### Crystals that contain vanadium: net spin moment per atom and Fermi velocity

I ran r2SCAN calculations in the unnamed code on 12 crystals that contain vanadium to get their net spin moment per atom and Fermi velocity. The table gives the results.

| crystal | net moment per atom (μB) | mean Fermi velocity (×10⁵ m/s) |
|---|---|---|
| VO2 (fluorite) | 0.3 | 1.5 |
| ZrVN2 (Pmm2) | 0.3 | 2.6 |
| HfVGe2 (P4/mmm) | 0.3 | 3.0 |
| ZrVGe2 (P4/mmm) | 0.3 | 3.1 |
| VMnB2 (Amm2) | 0.5 | 3.2 |
| VAlCo2 (Heusler) | 0.5 | 3.2 |
| VRh (CsCl type) | 1.0 | 3.3 |
| ZrVN2 (P-3m1) | 0.4 | 3.5 |
| ZrVN2 (P4/mmm) | 0.5 | 4.1 |
| ErVC2 (R-3m) | 0.7 | 4.5 |
| VZn2Ge (P4/mmm) | 0.4 | 4.8 |
| VCd2Ge (P4/mmm) | 0.7 | 4.9 |

In this set the Fermi velocity is lowest for VO2 (1.5 ×10⁵ m/s) and highest for VCd2Ge (4.9 ×10⁵ m/s). There is a tendency for the net spin moment per atom to be larger in crystals whose Fermi velocity is higher, but it does not hold for every pair. VZn2Ge does not fit this: its Fermi velocity is higher than that of VRh (4.8 ×10⁵ m/s against 3.3 ×10⁵ m/s), yet its net spin moment per atom is smaller (0.4 μB against 1.0 μB).